# Table of point defects in crystals that contain selenium with defect formation energy and maximum gap near the Fermi level

The table lists defect formation energy and maximum gap near the Fermi level for 8 point defects in crystals that contain selenium. We compute all values with rVV10 in the unnamed code.

```
crystal,crystal structure,defect,defect formation energy (eV),max. gap near the Fermi level (eV)
W4Te3Se5,Cm,"Se-on-Te antisite (site 1 of 3), cell of 24 atoms",-0.7,0.86
Ge4TeSeS2,Pm,"Se vacancy, cell of 31 atoms",2.0,0.45
Sn2SeS,Pmn2_1,"Se vacancy, cell of 31 atoms",2.0,0.41
GeSe,Pnma,"Se vacancy, +2% biaxial strain in the (100) plane, cell of 31 atoms",2.2,0.56
Ge2Sn2Se3S,Pm,"Se vacancy (site 3 of 6), cell of 31 atoms",2.3,0.24
AlGa7Se5S3,P3m1,"Se vacancy (site 1 of 5), cell of 47 atoms",3.1,0.56
Hf5Se9S,P3m1,"Se vacancy (site 5 of 9), cell of 44 atoms",3.5,0.22
WMoTe2Se2,P-6m2,"Se-on-W antisite, cell of 24 atoms",3.6,0.21
```

The maximum gap near the Fermi level spans from 0.21 eV for the Se-on-W antisite in WMoTe2Se2 to 0.86 eV for the Se-on-Te antisite in W4Te3Se5. We see a general tendency for a larger maximum gap near the Fermi level to go with a lower defect formation energy. Not every pair follows the pattern. For the Se vacancy in AlGa7Se5S3 and the Se vacancy in Sn2SeS, the maximum gaps near the Fermi level are 0.56 eV and 0.41 eV, so the Se vacancy in AlGa7Se5S3 has the larger maximum gap near the Fermi level, yet the defect formation energies are 3.1 eV and 2.0 eV, and the defect formation energy of the Se vacancy in AlGa7Se5S3 is the higher one.

Defect energies refer to neutral defects, with atoms exchanged with the pure elements.